**The maximum shift of a host atom, outward shift of the neighbours and defect formation energy of point defects in crystals that contain niobium**

Below are the maximum shift of a host atom, outward shift of the neighbours and defect formation energy of 9 point defects in crystals that contain niobium. All values come from calculations with PET-OMat-S in UPET 0.3.1.

\begin{tabular}{lrrrrr}
\hline
crystal & crystal structure & defect & max. shift of a host atom (Å) & mean outward shift of neighbours (Å) & defect formation energy (eV) \\
\hline
NbN & WC type & N vacancy, cell of 35 atoms & 0.013 & 0.01 & 1.296 \\
Ta2NbC3 & P-3m1 & Ta-on-Nb antisite, cell of 24 atoms & 0.022 & -0.02 & -0.213 \\
Hf2Ta3NbN6 & P-6m2 & Ta-on-Hf antisite, cell of 48 atoms & 0.025 & -0.02 & 1.366 \\
HfTiNbC3 & P3m1 & Nb-on-Hf antisite, cell of 24 atoms & 0.026 & -0.02 & 0.861 \\
HfTaNb2C3 & R3m & C vacancy (next to 3 Hf and 3 Ta), cell of 27 atoms & 0.077 & 0.06 & 1.841 \\
NbCo2 & cubic Laves & Nb-on-Co antisite, cell of 24 atoms & 0.110 & 0.05 & 1.392 \\
Ti3Nb2CN4 & Cm & N vacancy (site 4 of 4), cell of 29 atoms & 0.135 & 0.09 & 2.245 \\
ZrNb2CN2 & I4/mmm & Nb vacancy, cell of 29 atoms & 0.202 & 0.07 & 1.712 \\
Li2TaNbO6 & R3 & Li-on-Nb antisite, cell of 40 atoms & 0.280 & 0.08 & 11.213 \\
\hline
\end{tabular}

On the whole, the defect formation energy and the outward shift of the neighbours rise together: where the defect formation energy is higher, the outward shift of the neighbours is mostly larger too. Not every pair follows the tendency. The Ta-on-Hf antisite in Hf2Ta3NbN6 has the higher defect formation energy (1.366 eV, compared with 1.296 eV for the N vacancy in NbN), yet its outward shift of the neighbours is smaller (-0.02 Å, compared with 0.01 Å).

The defects are neutral, and their energies are for atoms exchanged with the pure elements.